Crystals that contain titanium: minimum optical phonon frequency, volume per atom and elastic constant C13

The table below lists the minimum optical phonon frequency, volume per atom and elastic constant C13 of 13 crystals that contain titanium, all calculated with EAM in LAMMPS 22 Jul 2025.

```
crystal       structure  min. optical phonon at Γ (cm⁻¹)  volume per atom (Å³)  C13 (GPa)
TiMo2            I4/mmm                              178                16.078     143.97
TiFe2Mo          P4/mmm                              166                13.778     130.71
TiTaW2             P4mm                              117                16.669     166.76
TiFePd6          P4/mmm                               94                14.837     152.27
TiTaAl5Co        P4/mmm                               83                16.037      98.71
TiTa6               R-3                               76                17.978     118.50
TiCo2Ag           P-6m2                               76                14.378      87.17
Ti3Cu7Mo3           R3m                               75                14.088      87.18
Ti2AlCu          P4/mmm                               67                16.032      79.10
Ti2TaAl11Ni2       P4mm                               56                16.033      60.24
Ti2TaCo8Mo         P3m1                               54                13.031     118.25
Ti2Cu2Ag            R3m                               54                15.653      63.03
Ti2TaCu3           P3m1                               35                15.137      54.32
```

- As a rule, though not without exceptions, the crystals whose minimum optical phonon frequency is higher are also those whose elastic constant C13 is higher.
- You can see an exception in TiCo2Ag and Ti2TaCo8Mo: TiCo2Ag has the higher minimum optical phonon frequency of the two, 76 cm⁻¹ compared with 54 cm⁻¹, and still its elastic constant C13 (87.17 GPa) is lower than that of Ti2TaCo8Mo (118.25 GPa).
- Grouping the crystals gives the following means for the elastic constant C13: 70.91 GPa for the 4 that contain copper, and 119.62 GPa for the remainder.
- As for the elastic constant C13, the two ends of the range are marked by TiTaW2 with 166.76 GPa and by Ti2TaCu3 with 54.32 GPa.

The calculations cannot tell us whether each of these crystals can be made, and a few of them exist only on paper.